### Point defects in crystals that contain tin: calculated density of states near the Fermi level, maximum shift of a host atom and outward shift of the neighbours

I calculated density of states near the Fermi level, maximum shift of a host atom and outward shift of the neighbours for 11 point defects in crystals that contain tin with r2SCAN, using the unnamed plane-wave code. The results are collected in the table below.

```
crystal	crystal structure	defect	DOS within 0.4 eV of the Fermi level (states/eV per atom)	max. shift of a host atom (Å)	mean outward shift of neighbours (Å)
CuPd2Sn	P4/mmm	Sn-on-Pd antisite, cell of 32 atoms	0.415	0.198	0.04
Sn4As3P	Pm-3m	As vacancy, cell of 31 atoms	0.376	0.020	0.01
Pt3Sn4	R-3m	Sn vacancy (6-fold site), cell of 27 atoms	0.341	0.122	0.09
Pd5GeSn	P4/mmm	Pd vacancy (12-fold site), cell of 27 atoms	0.247	0.041	-0.03
Si2GeSnC2	P3m1	Sn vacancy, cell of 23 atoms	0.241	0.459	0.07
SiGe5Sn6	Cm	Ge vacancy (site 4 of 5), cell of 23 atoms	0.182	0.540	-0.12
Si3Ge2SnC2	P3m1	C vacancy (next to 3 Si and 1 Sn), cell of 31 atoms	0.168	0.628	-0.05
Si4Ge3Sn	P3m1	Si vacancy (next to 1 Ge and 3 Sn), cell of 31 atoms	0.143	0.253	-0.24
ZnSnSbAs	R3m	As vacancy, cell of 27 atoms	0.137	0.677	0.37
Si3GeSn2C4	P3m1	Si vacancy (next to 4 C), cell of 39 atoms	0.125	0.343	0.27
Sn4S5	I4/m	S vacancy (5-fold site), cell of 35 atoms	0.107	0.585	-0.07
```

The density of states near the Fermi level and the maximum shift of a host atom tend to move in opposite directions: a higher density of states near the Fermi level usually comes with a smaller maximum shift of a host atom. An exception is the C vacancy in Si3Ge2SnC2: its density of states near the Fermi level (0.168 states/eV per atom) is higher than that of the Si vacancy in Si3GeSn2C4 (0.125 states/eV per atom), yet its maximum shift of a host atom (0.628 Å) is larger than that of the Si vacancy in Si3GeSn2C4 (0.343 Å). The largest value of density of states near the Fermi level in this set, 0.415 states/eV per atom, is that of the Sn-on-Pd antisite in CuPd2Sn. The smallest, 0.107 states/eV per atom, is that of the S vacancy in Sn4S5.